Table: mean nearest-neighbour distance and maximum zone-centre phonon frequency without LO shift for crystals of space group I-4m2 that contain selenium

The table below lists the mean nearest-neighbour distance and maximum zone-centre phonon frequency without LO shift of 9 crystals of space group I-4m2 that contain selenium, which I calculated with Stillinger-Weber in LAMMPS. The column with the mean atomic mass needs no calculation, since the formula already fixes it.

\begin{tabular}{lrrr}
\hline
crystal & mean nearest-neighbour distance (Å) & max. phonon at Γ, no LO shift (cm⁻¹) & mean atomic mass (u) \\
\hline
Hg3Te2Se & 2.72 & 202.7 & 156 \\
Hg3SeS2 & 2.56 & 343.3 & 124 \\
Cd2HgSe3 & 2.62 & 252.1 & 110 \\
Cd4HgSe5 & 2.62 & 257.0 & 105 \\
ZnHg2SeS2 & 2.47 & 429.3 & 102 \\
ZnCd2Se3 & 2.55 & 308.8 & 88 \\
Cd3SeS2 & 2.55 & 375.6 & 80 \\
ZnCd2SeS2 & 2.46 & 433.0 & 72 \\
Zn3SeS2 & 2.37 & 455.8 & 57 \\
\hline
\end{tabular}

Where the mean nearest-neighbour distance is larger, the maximum zone-centre phonon frequency without LO shift is mostly lower. I would point to Hg3SeS2 and ZnCd2Se3 as a case that goes against this. Although Hg3SeS2 has the larger mean nearest-neighbour distance (2.56 Å, compared with 2.55 Å), its maximum zone-centre phonon frequency without LO shift (343.3 cm⁻¹) is higher than that of ZnCd2Se3 (308.8 cm⁻¹). If we sort the table by mean nearest-neighbour distance, Zn3SeS2 comes at one end with 2.37 Å and Hg3Te2Se at the other with 2.72 Å. I find a rise in mean nearest-neighbour distance at each step of Zn3SeS2 2.37 Å, Cd3SeS2 2.55 Å, Hg3SeS2 2.56 Å, where one element is replaced by the one below it in the group.